**Formation energy, density and mean nearest-neighbour distance computed for crystals of space group C2/m**

Listed below are the formation energy, density and mean nearest-neighbour distance of 12 crystals of space group C2/m, as calculated using PBEsol and the VASP code. The mean atomic mass listed in the table follows from the composition and requires no calculation.

| crystal | formation energy (eV/atom) | mean atomic mass (u) | density (g/cm³) | mean nearest-neighbour distance (Å) |
|---|---|---|---|---|
| GeBiSbTe4 | −0.0164 | 130.54 | 7.322 | 2.985 |
| MnAu4 | −0.0431 | 168.56 | 17.034 | 2.813 |
| CuAu3Sn4 | −0.1825 | 141.16 | 10.931 | 2.711 |
| Ta2Co3RhRu2 | −0.2445 | 105.47 | 13.400 | 2.633 |
| InCuO | −0.4567 | 64.79 | 6.516 | 1.984 |
| NbW3Si8 | −0.4846 | 72.43 | 8.830 | 2.618 |
| Al2NiRh | −0.5647 | 53.89 | 6.862 | 2.503 |
| Co3Ni2Si10 | −0.5716 | 38.34 | 5.050 | 2.297 |
| ZrNbSi4 | −0.6183 | 49.41 | 5.302 | 2.528 |
| Fe2As2O7 | −1.1461 | 33.96 | 4.693 | 1.809 |
| Ba2LaRuO6 | −2.5021 | 61.06 | 6.624 | 2.144 |
| HfWO5 | −2.7813 | 63.19 | 7.473 | 1.892 |

Of all entries, GeBiSbTe4 shows the largest mean nearest-neighbour distance, 2.985 Å, and Fe2As2O7 the smallest, 1.809 Å. The data suggest that the formation energy is generally higher in crystals whose mean nearest-neighbour distance is larger. One departure from the trend involves ZrNbSi4 and InCuO: ZrNbSi4 has the larger mean nearest-neighbour distance of the two (2.528 Å versus 1.984 Å) but the lower formation energy (−0.6183 eV/atom versus −0.4567 eV/atom).

Calculations of this kind do not establish whether all of these crystals can be made, and some of them exist only on paper.